Crystals that contain manganese and their formation energy, mean nearest-neighbour distance and density

The table holds 6 crystals that contain manganese. It lists their formation energy, mean nearest-neighbour distance and density. VASP was used to compute these with PBEsol. The mean atomic mass is a property of the formula. The calculations do not produce it.

\begin{tabular}{lrrrr}
\hline
crystal & formation energy (eV/atom) & mean nearest-neighbour distance (Å) & density (g/cm³) & mean atomic mass (u) \\
\hline
TiMnB2O6 (R-3) & -2.462 & 1.5193 & 3.9 & 22.04 \\
Mn4AlGaB4 (Cmmm) & -0.461 & 1.9931 & 6.7 & 35.97 \\
MnAlCo2 (P4/mmm) & -0.327 & 2.4215 & 7.4 & 49.95 \\
MnFe3CoNi (Amm2) & 0.091 & 2.3989 & 8.7 & 56.68 \\
MnFe2CoNi6Pd6 (I4mm) & -0.029 & 2.5071 & 10.2 & 76.01 \\
Mn3Pt2Re3 (Amm2) & -0.183 & 2.5045 & 17.5 & 139.20 \\
\hline
\end{tabular}

- Of all crystals here, MnFe3CoNi has the highest formation energy. Its value is 0.091 eV/atom. The lowest formation energy is that of TiMnB2O6, at -2.462 eV/atom.
- Crystals with a higher density mostly have a higher formation energy as well. This is a tendency, not a strict rule.
- Mn3Pt2Re3 and MnFe3CoNi go against this tendency. Mn3Pt2Re3 has the higher density, 17.5 g/cm³ against 8.7 g/cm³. Yet its formation energy is lower, -0.183 eV/atom against 0.091 eV/atom.
- The mean formation energy is -0.088 eV/atom for the 3 crystals that contain cobalt. It is -1.035 eV/atom for the others.